Crystals of space group P-3m1 and their mean nearest-neighbour distance, band gap and density

Listed here are 8 crystals of space group P-3m1 together with their mean nearest-neighbour distance, band gap and density. The calculations used rSCAN as implemented in VASP.

```
crystal   mean nearest-neighbour distance (Å)  band gap (eV)  density (g/cm³)
Nb2CN                                   2.196            0.0              8.1
Ta2CN                                   2.193            0.0             14.8
Sc3AuRh2                                2.780            0.0              8.5
IrMo                                    2.707            0.0             15.8
Na2PdC2                                 1.945            1.0              3.3
K2PdC2                                  2.102            1.5              2.9
Rb2PdC2                                 2.165            1.7              3.8
Cs2PdC2                                 2.237            1.8              4.5
```

On the whole, density follows mean nearest-neighbour distance: where the mean nearest-neighbour distance is larger, the density tends to be higher. Compare Cs2PdC2 with Ta2CN. Cs2PdC2 has the larger mean nearest-neighbour distance, 2.237 Å against 2.193 Å, and still its density of 4.5 g/cm³ is lower than the 14.8 g/cm³ of Ta2CN. At the top of the range in mean nearest-neighbour distance stands Sc3AuRh2 with 2.780 Å. At the bottom stands Na2PdC2 with 1.945 Å.